Calculated volume per atom, formation energy and effective electron mass of crystals with the spinel structure

8 crystals with the spinel structure are listed below with their volume per atom, formation energy and effective electron mass. All values were calculated with r2SCAN in VASP.

| crystal | volume per atom (Å³) | formation energy (eV/atom) | electron mass (mₑ) |
|---|---|---|---|
| TiNi2O4 | 10.298 | -2.136 | 2.19 |
| CaCo2O4 | 10.717 | -1.836 | 1.31 |
| Au2MoO4 | 14.873 | -0.853 | 1.17 |
| Ag2WO4 | 14.606 | -1.392 | 0.62 |
| CaCo2S4 | 18.438 | -0.817 | 0.60 |
| CaCo2Se4 | 21.543 | -0.646 | 0.47 |
| ZnAl2O4 | 9.422 | -2.951 | 0.37 |
| In2CdO4 | 14.010 | -1.720 | 0.20 |

For CaCo2Se4 the volume per atom is 21.543 Å³, the largest volume per atom listed. For ZnAl2O4 it is 9.422 Å³, the smallest volume per atom listed. The ranking by the volume per atom matches the ranking by the formation energy for every crystal. Of the listed crystals, 3 contain calcium. Their mean volume per atom is 16.899 Å³, against 12.642 Å³ for the remainder.